### Point defects in crystals that contain hafnium and their computed density of states near the Fermi level, change in volume per atom and distance to the site's neighbours

Below are density of states near the Fermi level, change in volume per atom and distance to the site's neighbours of 11 point defects in crystals that contain hafnium. They come from PBEsol calculations run in VASP 6.6.1.

\begin{tabular}{lrrrrr}
\hline
crystal & crystal structure & defect & DOS within 0.4 eV of the Fermi level (states/eV per atom) & change in volume (\%) & mean distance to neighbours (Å) \\
\hline
MgHfB4 & Pmmm & 25\% Ti & 0.232 & -1.8 & 2.45 \\
HfTiBN & R3m & 14.3\% C & 0.252 & 0.4 & 2.22 \\
HfTi3Si8 & Amm2 & Zn-doped, cell of 36 atoms & 0.263 & 0.2 & 2.77 \\
HfTaC2 & Cm & 16.7\% N & 0.274 & -0.7 & 2.26 \\
Zr3HfN4 & Pm-3m & Nb-doped, cell of 32 atoms & 0.298 & -0.4 & 2.31 \\
HfTiSi2 & R-3m & Nb-doped, cell of 32 atoms & 0.316 & 0.5 & 2.56 \\
Hf2Ti3N5 & R-3m & 11.1\% Zr & 0.373 & 1.7 & 2.22 \\
HfTi3N4 & Cmmm & 8.33\% Zr, +1\% biaxial strain in the (001) plane & 0.402 & 1.0 & 2.19 \\
Hf2Ag & I4/mmm & 5.56\% Sc & 0.491 & 0.0 & 3.06 \\
HfWO4 & P4/mmm & La-doped, cell of 24 atoms & 0.514 & 3.8 & 2.38 \\
Hf4N3 & I4/mmm & 25\% Bi & 0.543 & 10.4 & 2.51 \\
\hline
\end{tabular}

On the whole, the density of states near the Fermi level follows the change in volume per atom upward. The tendency does not hold for HfTiBN with 14.3% C and Nb-doped Zr3HfN4. HfTiBN with 14.3% C has a larger change in volume per atom (0.4 % vs. -0.4 %). Its density of states near the Fermi level is nonetheless lower (0.252 states/eV per atom vs. 0.298 states/eV per atom).